This entry collects defect formation energy and maximum atomic spin moment of 9 point defects in crystals that contain cobalt. We calculated everything with PBEsol, using the unnamed plane-wave code.

| crystal | crystal structure | defect | defect formation energy (eV) | max. spin moment of an atom (μB) |
|---|---|---|---|---|
| CoF2 | P4_2/mnm | Co vacancy, −1.6% biaxial strain in the (001) plane, cell of 23 atoms | -4.4 | 2.79 |
| MgCoO2 | Pc | Mg interstitial, cell of 33 atoms | -1.6 | 2.17 |
| Fe6Co3Ni2Pd | Cmmm | Ni-on-Fe antisite (next to 4 Co, 4 Fe and 4 Ni), cell of 24 atoms | -0.2 | 2.68 |
| FeCo8Ni3 | P-31m | Fe-on-Ni antisite (site 1 of 2), cell of 36 atoms | -0.1 | 2.56 |
| Co9Ge4B2 | I-42m | H interstitial, cell of 31 atoms | 0.0 | 0.38 |
| Co3RuSi4 | R3 | Ru vacancy, cell of 31 atoms | 1.5 | 0.34 |
| NaCoO2 | R-3m | Na vacancy, cell of 27 atoms | 1.5 | 0.12 |
| NbAlCo2 | Heusler | Nb-on-Co antisite, cell of 32 atoms | 1.9 | 0.94 |
| Al4CoCu2Ir | Cmm2 | Co-on-Al antisite (site 2 of 3), cell of 32 atoms | 2.1 | 1.80 |

Roughly speaking, defect formation energy runs against maximum atomic spin moment: a larger maximum atomic spin moment mostly goes with a lower defect formation energy. Compare the Co-on-Al antisite in Al4CoCu2Ir with the Ru vacancy in Co3RuSi4: maximum atomic spin moment is 1.80 μB and 0.34 μB, defect formation energy is 2.1 eV and 1.5 eV. So the Co-on-Al antisite in Al4CoCu2Ir has the larger maximum atomic spin moment but the higher defect formation energy. Of all crystals in the table, the Co-on-Al antisite in Al4CoCu2Ir has the highest defect formation energy (2.1 eV) and the Co vacancy in CoF2 the lowest defect formation energy (-4.4 eV).